# Crystals that contain magnesium and their calculated band gaps

Listed below are the band gaps of 13 crystals that contain magnesium. The numbers come from calculations with AM05 as the method and Elk as the code. The structures used here had been relaxed beforehand with a different method, PBE. No calculation enters the mean atomic mass, which follows from the composition given by each formula.

```
crystal,band gap (eV),mean atomic mass (u)
MgAl (R-3m),0.000,25.64
MgInNi2 (I4/mmm),0.000,64.13
LiMgInNi (F-43m),0.000,51.19
MgPbSeS (R3m),1.795,85.63
MgNi3C (Pm-3m),0.000,42.48
CaMgAsBr (Pmm2),1.041,54.80
Mg3ZnSe4 (P-43m),2.072,56.77
MgZnO2 (P3m1),1.772,30.42
KMgF3 (cubic perovskite),6.994,24.08
LaMg (CsCl type),0.000,81.61
MgSnTeSe (P4/mmm),0.000,87.40
CaMgAsI (Pmm2),1.083,66.55
MgTe (zinc blende),2.327,75.95
```

MgPbSeS and MgZnO2 have nearly the same band gap, 1.795 eV and 1.772 eV, but clearly different mean atomic mass: 85.63 u against 30.42 u. The band gap and the mean atomic mass show no clear relation in this table. The 3 crystals that contain nickel have a mean band gap of 0.000 eV, the others one of 1.708 eV.

It is usual for AM05 to give band gaps below those found in measurements.